For 11 films with (110) faces, surface energy, work function and density of states near the Fermi level were calculated with PBE using VASP 6.6.1. The results are given below.

| crystal | crystal structure | film | surface energy (J/m²) | work function (eV) | DOS within 0.2 eV of the Fermi level (states/eV per atom) |
|---|---|---|---|---|---|
| LiInO(110) | P4/mmm | 10.7 Å | 0.37 | 4.039 | 0.18 |
| MgPtSb(110) | half-Heusler | 9.0 Å | 0.86 | 4.305 | 0.53 |
| MnAlInCu(110) | P4mm | 6.3 Å | 0.95 | 4.383 | 0.63 |
| WMoSi4(110) | Cmme | 3.9 Å | 2.44 | 4.849 | 0.64 |
| HfRu(110) | CsCl type | 6.9 Å | 2.34 | 4.395 | 0.67 |
| HfPtBi(110) | I4mm | 7.2 Å | 0.97 | 3.901 | 0.73 |
| NbAlRu2(110) | Heusler | 6.6 Å | 2.52 | 4.510 | 0.80 |
| FeNi(110) | P4/mmm | 10.7 Å | 2.36 | 4.566 | 0.86 |
| TiAlAgRu(110) | F-43m | 4.4 Å | 1.40 | 4.277 | 0.89 |
| FePd3(110) | Pmmm | 6.7 Å | 1.42 | 4.961 | 1.01 |
| Ir(110) | fcc | 6.8 Å | 2.82 | 4.742 | 1.57 |

The largest work function in the table belongs to FePd3(110) (4.961 eV), the smallest to HfPtBi(110) (3.901 eV). The data show a tendency for work function to increase with surface energy: entries with a higher surface energy mostly have a larger work function.

The tendency does not hold for NbAlRu2(110) compared with FePd3(110). With surface energy values of 2.52 J/m² and 1.42 J/m², their work functions are 4.510 eV and 4.961 eV, so the work function of NbAlRu2(110) is smaller. A second exception is HfPtBi(110) against MgPtSb(110): the surface energy of HfPtBi(110) is higher (0.97 J/m² against 0.86 J/m²), yet its work function is smaller (3.901 eV against 4.305 eV).